# Table of maximum atomic spin moments: crystals of space group Pm

For 9 crystals of space group Pm we have calculated the maximum atomic spin moments with PBE, and the runs were done in SIESTA 5.4.2. The results are tabulated below. Before these calculations, all structures were relaxed with PBEsol. The mean atomic mass given in the table is simply taken from the formula of each crystal.

| crystal | max. spin moment of an atom (μB) | mean atomic mass (u) |
|---|---|---|
| Co9CuAg2 | 1.655 | 67.5 |
| LaYCo4Au4As4 | 0.680 | 110.8 |
| MnCo4W3P4 | 2.807 | 80.5 |
| Mg3Cu5O8 | 0.387 | 32.4 |
| Fe7Ni3Pt4 | 2.806 | 96.2 |
| Fe3NiB4 | 0.937 | 33.7 |
| Zr2TaVC2N2 | 0.428 | 58.3 |
| Fe7Ni3Rh4 | 2.646 | 69.9 |
| VCo8Si2Ge | 0.426 | 54.3 |

For maximum atomic spin moment, the extremes are MnCo4W3P4 at 2.807 μB and Mg3Cu5O8 at 0.387 μB, the former being the largest and the latter the smallest in the set. Where the maximum atomic spin moment is larger, the mean atomic mass is mostly higher as well, though not in every case. Compare Fe7Ni3Rh4 and LaYCo4Au4As4. Although Fe7Ni3Rh4 has the larger maximum atomic spin moment (2.646 μB, with 0.680 μB for LaYCo4Au4As4), its mean atomic mass is lower, at 69.9 u against 110.8 u. Another pair that goes against the trend is Fe3NiB4 and Zr2TaVC2N2. The maximum atomic spin moment of Fe3NiB4 is larger (0.937 μB vs 0.428 μB), but its mean atomic mass of 33.7 u is lower than the 58.3 u of Zr2TaVC2N2. Whether every crystal here can actually be made is not something these calculations tell us. Some are known only on paper.